## Computed lattice parameter a and density for crystals of the Cu3Au type

For 8 crystals of the Cu3Au type, we calculate the lattice parameter a and density with PBE+D3(BJ), running the calculations in CP2K 2026.2, and collect the results in the table below. One column, the mean atomic mass, stands apart: the formula determines it, not the calculations.

| crystal | a (Å) | density (g/cm³) | mean atomic mass (u) |
|---|---|---|---|
| Ag3Au | 4.0718 | 12.805 | 130.1 |
| InAg3 | 4.1613 | 10.103 | 109.6 |
| SrGa3 | 4.4668 | 5.530 | 74.2 |
| SrSn3 | 4.8403 | 6.498 | 110.9 |
| NaPb3 | 4.8649 | 9.296 | 161.1 |
| CaPb3 | 4.8846 | 9.428 | 165.4 |
| LaPb3 | 4.9167 | 10.625 | 190.1 |
| SrPb3 | 5.0109 | 9.361 | 177.3 |

Crystals with a larger lattice parameter a mostly have a higher mean atomic mass as well. With a lattice parameter a of 4.4668 Å, SrGa3 outranks Ag3Au at 4.0718 Å. Its mean atomic mass, however, comes out lower: 74.2 u for SrGa3 against 130.1 u for Ag3Au. The lattice parameter a ranges from 4.0718 Å for Ag3Au up to 5.0109 Å for SrPb3.